Computed density of states near the Fermi level and net spin moment per atom across films with (110) faces

Below are 6 films with (110) faces. For each, the table gives density of states near the Fermi level and net spin moment per atom, calculated with PW91 in FLEUR MaX-R8.1. Structure relaxation was done separately, with PBEsol.

```
crystal       crystal structure    film  DOS within 0.2 eV of the Fermi level (states/eV per atom)  net moment per atom (μB)
Fe2PdPt(110)               Pmmm   8.7 Å                                                       0.89                      1.67
FeNi(110)                P4/mmm   5.2 Å                                                       1.00                      1.74
FeCo(110)             CsCl type  11.9 Å                                                       0.67                      2.23
FeRh(110)             CsCl type   8.4 Å                                                       0.87                      2.11
ZrCrN2(110)              P4/mmm   8.8 Å                                                       0.33                      0.73
Fe2CoNi(110)             P4/mmm   8.1 Å                                                       0.79                      1.99
```

Compare density of states near the Fermi level with net spin moment per atom. No clear pattern emerges in this table. Compare the two ends. FeCo(110) shows the largest net spin moment per atom, 2.23 μB. ZrCrN2(110) shows the smallest net spin moment per atom, 0.73 μB.